**Crystals that contain lithium and their computed mean nearest-neighbour distance and formation energy**

The table below covers 17 crystals that contain lithium. For each one it gives the mean nearest-neighbour distance and formation energy as I computed them with MACE-MPA-0 in MACE.

```json
[
  {"crystal": "CsLi2Sb (Heusler)", "mean nearest-neighbour distance (Å)": 3.303, "formation energy (eV/atom)": -0.31},
  {"crystal": "CaLiIn2 (F-43m)", "mean nearest-neighbour distance (Å)": 3.146, "formation energy (eV/atom)": -0.31},
  {"crystal": "Na2LiTlTe3 (P4/mmm)", "mean nearest-neighbour distance (Å)": 3.084, "formation energy (eV/atom)": -0.56},
  {"crystal": "Li3Mg2 (C2/m)", "mean nearest-neighbour distance (Å)": 2.958, "formation energy (eV/atom)": -0.04},
  {"crystal": "Na3Li3Sb2 (P3m1)", "mean nearest-neighbour distance (Å)": 2.939, "formation energy (eV/atom)": -0.47},
  {"crystal": "Li3Ag (P6_3/mmc)", "mean nearest-neighbour distance (Å)": 2.830, "formation energy (eV/atom)": -0.16},
  {"crystal": "NaLiSb2Se4 (Pmm2)", "mean nearest-neighbour distance (Å)": 2.794, "formation energy (eV/atom)": -0.63},
  {"crystal": "Li2CdGe2Sn (R3m)", "mean nearest-neighbour distance (Å)": 2.682, "formation energy (eV/atom)": -0.19},
  {"crystal": "Li2BrCl (P4/mmm)", "mean nearest-neighbour distance (Å)": 2.673, "formation energy (eV/atom)": -1.77},
  {"crystal": "LiScS2 (R-3m)", "mean nearest-neighbour distance (Å)": 2.602, "formation energy (eV/atom)": -1.77},
  {"crystal": "Li5NCl2 (P2/m)", "mean nearest-neighbour distance (Å)": 2.180, "formation energy (eV/atom)": -1.13},
  {"crystal": "Ca2Li2Mg2O5 (P-3m1)", "mean nearest-neighbour distance (Å)": 2.174, "formation energy (eV/atom)": -2.63},
  {"crystal": "LiCo6B4 (P-6m2)", "mean nearest-neighbour distance (Å)": 2.104, "formation energy (eV/atom)": -0.19},
  {"crystal": "RbLiTi4O8 (F-43m)", "mean nearest-neighbour distance (Å)": 2.064, "formation energy (eV/atom)": -2.74},
  {"crystal": "LiTa2CuO6 (R32)", "mean nearest-neighbour distance (Å)": 2.013, "formation energy (eV/atom)": -2.51},
  {"crystal": "NaLiCdSiO4 (Pmm2)", "mean nearest-neighbour distance (Å)": 1.961, "formation energy (eV/atom)": -1.85},
  {"crystal": "NaLiB2O4 (I-4)", "mean nearest-neighbour distance (Å)": 1.667, "formation energy (eV/atom)": -2.38}
]
```

Of all the entries, CsLi2Sb comes out with the largest mean nearest-neighbour distance (3.303 Å), while the smallest mean nearest-neighbour distance belongs to NaLiB2O4 (1.667 Å). I see a tendency for a larger mean nearest-neighbour distance to come with a higher formation energy, with a few entries that don't follow it.

It doesn't hold for every pair. For NaLiSb2Se4 I get a mean nearest-neighbour distance of 2.794 Å and a formation energy of -0.63 eV/atom, for LiCo6B4 a mean nearest-neighbour distance of 2.104 Å and a formation energy of -0.19 eV/atom, so NaLiSb2Se4 has the larger mean nearest-neighbour distance but its formation energy is lower. Li2CdGe2Sn and Li2BrCl have nearly the same mean nearest-neighbour distance (2.682 Å and 2.673 Å), but their formation energy differs clearly: -0.19 eV/atom against -1.77 eV/atom.